**Lattice parameter c, band gap and lattice parameter b of crystals of space group Pbcn**

The lattice parameter c, band gap and lattice parameter b tabulated here were calculated for 6 crystals of space group Pbcn. The calculations used r2SCAN+rVV10 and were run in VASP. Of the quantities tabulated, only the mean atomic mass is obtained from the formula rather than calculated.

<table>
<tr><th>crystal</th><th>c (Å)</th><th>band gap (eV)</th><th>b (Å)</th><th>mean atomic mass (u)</th></tr>
<tr><td>Te2C</td><td>7.632</td><td>0.9</td><td>8.3376</td><td>89.1</td></tr>
<tr><td>HfO2</td><td>5.191</td><td>5.3</td><td>5.6953</td><td>70.2</td></tr>
<tr><td>Se2C</td><td>7.244</td><td>2.2</td><td>7.9457</td><td>56.7</td></tr>
<tr><td>SnO2</td><td>5.226</td><td>2.1</td><td>5.7256</td><td>50.2</td></tr>
<tr><td>GeO2</td><td>4.791</td><td>2.6</td><td>5.3351</td><td>34.9</td></tr>
<tr><td>TiO2</td><td>4.902</td><td>3.0</td><td>5.5075</td><td>26.6</td></tr>
</table>

In terms of band gap, HfO2 (5.3 eV) and Te2C (0.9 eV) mark the two ends of the range. The lattice parameter b and the band gap broadly move in opposite directions: entries whose lattice parameter b is larger mostly have a band gap that is smaller. One departure from the trend involves HfO2 and GeO2. The lattice parameter b is 5.6953 Å for HfO2 and 5.3351 Å for GeO2, whereas the band gap is 5.3 eV and 2.6 eV respectively, so the band gap of HfO2 is larger despite its larger lattice parameter b. Although the lattice parameter b of HfO2 (5.6953 Å) is close to that of SnO2 (5.7256 Å), their band gaps differ markedly: 5.3 eV against 2.1 eV.